### Crystals of space group P-3m1: density of states near the Fermi level, degree of spin polarisation near the Fermi level and maximum atomic spin moment

With GPAW 26.7.0, the density of states near the Fermi level, degree of spin polarisation near the Fermi level and maximum atomic spin moment were computed at the PBEsol level for 8 crystals of space group P-3m1, which are collected in the following table. The crystal structures used here had been relaxed beforehand with rev-vdW-DF2.

```
crystal,DOS within 0.2 eV of the Fermi level (states/eV per atom),degree of spin polarisation (%),max. spin moment of an atom (μB)
VSnSe2S2,0.28,70.7,1.119
Hf2VSe6,0.30,63.5,1.245
HfVSe2S2,0.32,46.7,1.053
Zr2VSe6,0.36,57.2,1.251
VSn2Se6,0.39,67.5,1.389
VPt2Se6,0.40,67.5,1.427
FeCl2,0.76,100.0,3.423
FeI2,1.46,100.0,3.278
```

For most crystals in the table, a larger maximum atomic spin moment is accompanied by a higher density of states near the Fermi level. Against this tendency, the density of states near the Fermi level of VSnSe2S2 (0.28 states/eV per atom) is lower than that of HfVSe2S2 (0.32 states/eV per atom), even though the maximum atomic spin moment of VSnSe2S2 (1.119 μB) is larger than that of HfVSe2S2 (1.053 μB).